The band gaps of crystals of space group Fd-3m

Below you will find 7 crystals of space group Fd-3m. Their band gaps were calculated with LDA, and GPAW was the program used. One detail to keep in mind is that the crystal structures were relaxed with PBE before these calculations were made. Strictly speaking, the mean atomic mass is not a result of these calculations but a value that follows from the formula.

```
crystal   mean atomic mass (u)  band gap (eV)
KAlO2                       25           2.69
RbAlO2                      36           3.12
CsAlO2                      48           4.10
Ge2Bi2O7                    61           1.93
AlTlO2                      66           2.07
NaIn                        69           0.00
Ta2C                       125           0.00
```

Here is a series in which only one element moves down its group: KAlO2 2.69 eV, RbAlO2 3.12 eV, CsAlO2 4.10 eV. The band gap grows with each step. As a general pattern, the band gap tends to be smaller where the mean atomic mass is higher. Some crystals may not follow it. Looking closely, CsAlO2 and KAlO2 do not fit the pattern. The mean atomic mass is 48 u for CsAlO2 and 25 u for KAlO2, while the band gap is 4.10 eV for CsAlO2 and 2.69 eV for KAlO2, so the band gap of CsAlO2 is larger. Of the crystals listed, 4 contain aluminium. Their mean band gap is 3.00 eV, while the others have a mean of 0.64 eV.